This screening covers 9 crystals of space group P-3m1. For each crystal, the mean nearest-neighbour distance and product of resistivity and mean free path were computed at the PBEsol level using GPAW 26.7.0.

```
crystal  mean nearest-neighbour distance (Å)  resistivity × mean free path (×10⁻¹⁶ Ω m²)
Ta2W                                  2.7670                                       6.035
WMo2                                  2.6872                                       6.770
NbW2                                  2.7547                                       7.871
Ta2MoC3                               2.1984                                       8.192
TaW2                                  2.7543                                       8.644
Al2Co                                 2.4344                                       8.717
ZrTa2C3                               2.2404                                       9.997
Al2Cu                                 2.5487                                      10.182
Nb2C                                  2.1774                                      18.391
```

There is an inverse tendency between product of resistivity and mean free path and mean nearest-neighbour distance. Crystals with a larger product of resistivity and mean free path mostly show a smaller mean nearest-neighbour distance. An example against the trend is Al2Cu. Its product of resistivity and mean free path of 10.182 ×10⁻¹⁶ Ω m² exceeds the 8.192 ×10⁻¹⁶ Ω m² of Ta2MoC3. Its mean nearest-neighbour distance of 2.5487 Å is nonetheless larger than that of Ta2MoC3, which is 2.1984 Å. Of the crystals listed, 3 contain carbon. These have a mean product of resistivity and mean free path of 12.193 ×10⁻¹⁶ Ω m², compared with 8.037 ×10⁻¹⁶ Ω m² for the remainder.